# Mean nearest-neighbour distance and density of crystals of space group Cmcm

Here are 14 crystals of space group Cmcm. Their mean nearest-neighbour distance and density were calculated with rigid-ion Morse in LAMMPS 22 Jul 2025. The mean atomic mass column is taken from the formula, not calculated.

| crystal | mean nearest-neighbour distance (Å) | density (g/cm³) | mean atomic mass (u) |
|---|---|---|---|
| BaSr2O3 | 2.5955 | 5.4 | 60 |
| MgSnO3 | 2.0508 | 5.8 | 38 |
| SrSnO3 | 2.1657 | 6.3 | 51 |
| BaZnO2 | 2.1614 | 6.3 | 59 |
| SrZrO3 | 2.2022 | 5.4 | 45 |
| NiO | 2.0972 | 6.7 | 37 |
| MgGe2O5 | 1.8247 | 4.8 | 31 |
| BaCaZr2O6 | 2.1964 | 5.4 | 46 |
| MgSn2O5 | 1.9983 | 5.5 | 43 |
| Sr3Sn2O7 | 2.1644 | 5.9 | 51 |
| SrZnO2 | 2.1104 | 5.5 | 46 |
| ZnSn2O5 | 1.9871 | 6.2 | 48 |
| Li4TiO4 | 1.8786 | 2.5 | 16 |
| Li4SiO4 | 1.7798 | 2.4 | 13 |

A higher mean atomic mass usually goes with a larger mean nearest-neighbour distance. BaZnO2 and SrZrO3 go against this: BaZnO2 has the higher mean atomic mass (59 u vs 45 u), yet its mean nearest-neighbour distance is smaller (2.1614 Å vs 2.2022 Å). The mean nearest-neighbour distance ranges from 1.7798 Å for Li4SiO4 to 2.5955 Å for BaSr2O3.